The table below lists distance to the site's neighbours and maximum gap near the Fermi level for 12 point defects in crystals that contain lutetium. All values were calculated at the PBE level with VASP.

\begin{tabular}{lrrrr}
\hline
crystal & crystal structure & defect & mean distance to neighbours (Å) & max. gap near the Fermi level (eV) \\
\hline
LuTaO4 & P2/c & Nb-doped, cell of 24 atoms & 2.02 & 3.85 \\
LuAlO3 & R3m & Zn-doped, cell of 35 atoms & 2.18 & 3.36 \\
LuAl3O6 & R3 & Hg-doped, cell of 40 atoms & 2.33 & 3.44 \\
NaLuO2 & I4\_1/amd & Li-doped, cell of 32 atoms & 2.19 & 4.26 \\
RbLuO2 & R-3m & 14.3\% Hf & 2.15 & 3.47 \\
LuYO3 & P3m1 & Hf-doped, cell of 30 atoms & 2.18 & 4.07 \\
LaLuTa2O8 & C2 & Nb-doped, cell of 24 atoms & 1.90 & 3.68 \\
LuNbSi2O8 & I-4m2 & Ge-doped, cell of 48 atoms & 1.76 & 2.76 \\
Cs2LiLuCl6 & Fm-3m & Sb-doped, cell of 40 atoms & 2.67 & 3.75 \\
LuF3 & P-3m1 & Ba-doped, cell of 36 atoms & 2.56 & 7.32 \\
CaLu2S4 & spinel & Zn-doped, cell of 28 atoms & 2.46 & 2.49 \\
Lu2CdS4 & spinel & Bi-doped, cell of 28 atoms & 2.70 & 1.49 \\
\hline
\end{tabular}

Ba-doped LuF3 has the largest maximum gap near the Fermi level in this set (7.32 eV). The smallest value is that of Bi-doped Lu2CdS4 (1.49 eV). In these data the maximum gap near the Fermi level is not a useful indicator of the distance to the site's neighbours. The maximum gap near the Fermi level of Nb-doped LaLuTa2O8 (3.68 eV) is close to that of Sb-doped Cs2LiLuCl6 (3.75 eV), while their distances to the site's neighbours differ markedly: 1.90 Å against 2.67 Å.